### Computed distance to the site's neighbours and maximum atomic spin moment, point defects in crystals that contain scandium

The table lists the distance to the site's neighbours and maximum atomic spin moment of 7 point defects in crystals that contain scandium, calculated with r2SCAN in VASP.

| crystal | crystal structure | defect | mean distance to neighbours (Å) | max. spin moment of an atom (μB) |
|---|---|---|---|---|
| YScF6 | Fm-3m | Ti-doped, cell of 32 atoms | 1.996 | 0.90 |
| ScAlO3 | R3c | 25% Zr | 2.180 | 0.48 |
| Sc3InO6 | Cm | 11.1% Zn | 2.185 | 0.20 |
| ScAsO4 | I4_1/amd | 25% Si | 1.629 | 0.20 |
| Y2Sc2AlN5 | Cm | 25% Pb | 2.536 | 0.18 |
| ScTaPb2O6 | Pmm2 | 16.7% Cl | 2.855 | 0.16 |
| ScAl3O6 | R3 | Cd-doped, cell of 40 atoms | 2.226 | 0.12 |

Of all entries, Ti-doped YScF6 has the largest maximum atomic spin moment (0.90 μB). The smallest belongs to Cd-doped ScAl3O6 (0.12 μB). Sorting by distance to the site's neighbours shows a tendency: a larger distance to the site's neighbours is usually paired with a smaller maximum atomic spin moment. One exception is ScAlO3 with 25% Zr against ScAsO4 with 25% Si: ScAlO3 with 25% Zr has the larger distance to the site's neighbours (2.180 Å against 1.629 Å), yet its maximum atomic spin moment is larger (0.48 μB against 0.20 μB).